# The bulk modulus, elastic constant C11, elastic constant C44 and Poisson's ratio of crystals of space group R-3m from calculation

We calculated the bulk modulus, elastic constant C11, elastic constant C44 and Poisson's ratio of 10 crystals of space group R-3m with PET-MAD-S 1.6+D3(BJ), using UPET 0.3.1, and collected the results in the table below.

```
crystal    bulk modulus (GPa)  C11 (GPa)  C44 (GPa)  Poisson's ratio
Bi2Se3                   34.1       71.5       19.6             0.26
ScInN2                  200.6      396.4       95.5             0.25
MgBr2                    20.2       64.1        5.6             0.24
SiGe5N8                 251.9      543.7      161.5             0.20
Zr3Si3N8                237.0      346.6       71.4             0.34
PdPt3S8                  59.2      145.3       13.4             0.30
MgCl2                    23.0       78.4        6.1             0.24
YSc2Al2N5               208.3      415.2      143.3             0.21
Bi2Te3                   28.2       56.5       18.9             0.27
SrCaI2F2                 23.0       66.5        2.9             0.31
```

Across the table, the bulk modulus and the elastic constant C44 mostly increased together. One deviation concerned Zr3Si3N8 and ScInN2. Although Zr3Si3N8 had the higher bulk modulus, with 237.0 GPa against 200.6 GPa, its elastic constant C44 (71.4 GPa) was lower than that of ScInN2 (95.5 GPa).